Formation energy, volume per atom and density were calculated for 11 crystals of space group P3m1 with PBE in GPAW 26.7.0 and are collected below. Note on mean atomic mass: derived from the formula only.

```
crystal	formation energy (eV/atom)	volume per atom (Å³)	density (g/cm³)	mean atomic mass (u)
NbSi5Ge3C3	0.34	16.1	4.188	40.6
HfGe3Sn4	0.24	31.3	5.770	108.9
Al2InBSb4	0.15	28.5	4.860	83.3
Si6GeSn	0.10	22.6	3.310	45.0
Li3Ag5	-0.08	17.5	6.656	70.0
AlGaIn4Sb6	-0.13	34.1	5.228	107.2
CdSn2Te2Se	-0.32	29.6	6.400	114.0
Zn2TeSe	-0.56	26.4	5.300	84.3
Zn2Cd2TeS3	-0.59	25.1	4.790	72.4
ZrNb3Mo2N6	-0.84	10.8	8.280	53.8
Mg3Zn3Cd2O8	-1.73	13.3	4.844	38.9
```

Range of volume per atom: from 10.8 Å³ for ZrNb3Mo2N6 to 34.1 Å³ for AlGaIn4Sb6. In most rows a higher mean atomic mass goes with a larger volume per atom. CdSn2Te2Se and AlGaIn4Sb6 go against the trend. Mean atomic mass: 114.0 u and 107.2 u. Volume per atom: 29.6 Å³ and 34.1 Å³, so the volume per atom of CdSn2Te2Se is smaller.

PBE usually gives volumes slightly larger than measured, and so densities slightly too low.